This table lists 10 silicon vacancies. For each one it gives the defect formation energy, maximum shift of a host atom, outward shift of the neighbours and maximum gap near the Fermi level. All values were calculated with r2SCAN in VASP.

| crystal | crystal structure | defect | defect formation energy (eV) | max. shift of a host atom (Å) | mean outward shift of neighbours (Å) | max. gap near the Fermi level (eV) |
|---|---|---|---|---|---|---|
| Si14GeSn | P-42m | Si vacancy (site 3 of 5), cell of 31 atoms | 2.987 | 0.85 | 0.847 | 0.81 |
| Zr3Si3N8 | R3 | Si vacancy, cell of 27 atoms | 6.923 | 0.93 | 0.471 | 1.20 |
| Si5GeN8 | Cc | Si vacancy (site 3 of 5), cell of 27 atoms | 11.769 | 0.84 | 0.363 | 3.11 |
| MgSiN2 | I-42d | Si vacancy, cell of 31 atoms | 11.182 | 0.34 | 0.330 | 1.95 |
| Si13Ge3 | R3m | Si vacancy (site 3 of 5), cell of 31 atoms | 3.216 | 0.85 | 0.204 | 0.47 |
| Si3Ge3N8 | Pm | Si vacancy (site 3 of 3), cell of 27 atoms | 11.399 | 0.29 | 0.175 | 1.84 |
| LiSi2N3 | Cmc2_1 | Si vacancy, cell of 35 atoms | 11.549 | 0.27 | 0.161 | 4.17 |
| BaSi6N8O | Imm2 | Si vacancy (next to 4 N), cell of 31 atoms | 11.650 | 0.44 | 0.151 | 3.31 |
| Si2GeSnO8 | Cmm2 | Si vacancy (site 2 of 2), cell of 23 atoms | 14.594 | 0.22 | 0.134 | 3.05 |
| Si5SnC6 | Cm | Si vacancy (site 1 of 5), cell of 35 atoms | 7.402 | 0.60 | −0.007 | 0.76 |

Which crystal has the largest maximum gap near the Fermi level? That's the Si vacancy in LiSi2N3, at 4.17 eV. The smallest belongs to the Si vacancy in Si13Ge3, at 0.47 eV. Now compare the defect formation energy with the maximum gap near the Fermi level. A higher defect formation energy mostly comes with a larger maximum gap near the Fermi level. Here's an exception. The defect formation energy of the Si vacancy in Si2GeSnO8, 14.594 eV, is higher than the 11.549 eV of the Si vacancy in LiSi2N3. Even so, the maximum gap near the Fermi level of the Si vacancy in Si2GeSnO8 is smaller: 3.05 eV, where the Si vacancy in LiSi2N3 has 4.17 eV. Split the table. The 6 crystals that contain nitrogen have a mean maximum gap near the Fermi level of 2.60 eV. The others have 1.27 eV. Compare the Si vacancy in Si3Ge3N8 and the Si vacancy in LiSi2N3. The defect formation energy is almost the same, 11.399 eV and 11.549 eV. The maximum gap near the Fermi level isn't: 1.84 eV against 4.17 eV. All defects here carry no charge. The energies assume atoms are exchanged with the pure elements.